The table below lists the mean nearest-neighbour distance, surface energy, electron affinity and minimum direct gap of 10 films that contain phosphorus, calculated with r2SCAN+D3(BJ)-ATM in the unnamed plane-wave code.

```
crystal,crystal structure,film,mean nearest-neighbour distance (Å),surface energy (J/m²),electron affinity (eV),minimum direct gap (eV)
BP(11-20),R-3m,8.1 Å,1.8120,2.30,5.04,0.6
ZnAlPS(11-20),R3m,17.2 Å,2.2995,0.91,3.82,2.5
RuPSe(010),P2_1/c,5.9 Å,2.3064,1.44,4.71,0.4
AlGaInP3(11-20),P3m1,5.9 Å,2.3636,1.00,4.79,1.0
Al6As5P(10-10),P31m,18.1 Å,2.4051,0.91,3.71,2.0
Ga2SbP(11-20),R3m,6.2 Å,2.4154,0.73,4.80,0.5
SrCaZn4P4(010),C2/m,4.0 Å,2.4513,0.88,2.49,2.0
In4AsP3(11-20),P3m1,6.3 Å,2.5377,0.75,4.13,1.5
Sr2ZnAsP(110),Cmc2_1,4.1 Å,2.5746,0.82,1.81,1.4
BaNaP(10-10),P-62m,20.4 Å,3.0596,0.75,1.47,0.9
```

As a rule, the mean nearest-neighbour distance tends to be smaller where the surface energy is higher. An example that does not fit is Sr2ZnAsP(110), whose surface energy (0.82 J/m²) is higher than that of Ga2SbP(11-20) (0.73 J/m²), although its mean nearest-neighbour distance (2.5746 Å) is larger than that of Ga2SbP(11-20) (2.4154 Å). At the top of the range in mean nearest-neighbour distance sits BaNaP(10-10) with 3.0596 Å, and at the bottom BP(11-20) with 1.8120 Å.